**Computed maximum shift of a host atom, defect formation energy, density of states near the Fermi level and outward shift of the neighbours of nitrogen vacancies in crystals that contain nitrogen**

We calculated the maximum shift of a host atom, defect formation energy, density of states near the Fermi level and outward shift of the neighbours of 9 nitrogen vacancies in crystals that contain nitrogen with PBEsol in the unnamed plane-wave code, and the table collects the results.

```
crystal,crystal structure,defect,max. shift of a host atom (Å),defect formation energy (eV),DOS within 0.4 eV of the Fermi level (states/eV per atom),mean outward shift of neighbours (Å)
ScCu2N2Cl,P-6m2,"N vacancy, cell of 23 atoms",0.9,-0.908,0.53,0.2
In8As5N3,I-4m2,"N vacancy (site 1 of 2), cell of 31 atoms",0.2,0.268,0.35,0.0
Ti3Nb2CN4,Cm,"N vacancy (site 4 of 4), cell of 29 atoms",0.1,2.442,0.40,0.1
TiTa2Nb2N5,I4/mmm,"N vacancy (next to 2 Ta and 4 Ti), cell of 49 atoms",0.1,2.316,0.43,0.1
TiTaNb2N4,P3m1,"N vacancy (next to 3 Ta and 3 Ti), +1.5% biaxial strain in the (0001) plane, cell of 31 atoms",0.1,3.116,0.36,0.0
WMoN2,Pmc2_1,"N vacancy (next to 2 Mo and 4 W), cell of 31 atoms",0.1,1.891,0.42,0.0
Al6PN5,P3m1,"N vacancy (site 1 of 5), cell of 35 atoms",0.0,5.326,0.18,0.0
TaNb4N5,P-6m2,"N vacancy (site 2 of 3), cell of 39 atoms",0.0,4.779,0.24,0.0
TaN,WC type,"N vacancy, −2.4% biaxial strain in the (0001) plane, cell of 35 atoms",0.0,5.008,0.16,0.0
```

The highest defect formation energy belongs to the N vacancy in Al6PN5, at 5.326 eV. The lowest belongs to the N vacancy in ScCu2N2Cl, at -0.908 eV. A larger maximum shift of a host atom tends to go with a lower defect formation energy in this table. Averaged over the 4 crystals that contain tantalum, the defect formation energy is 3.805 eV. For the remaining crystals the mean is 1.804 eV. Each defect energy is for a neutral defect, with the pure elements as the source and sink of atoms.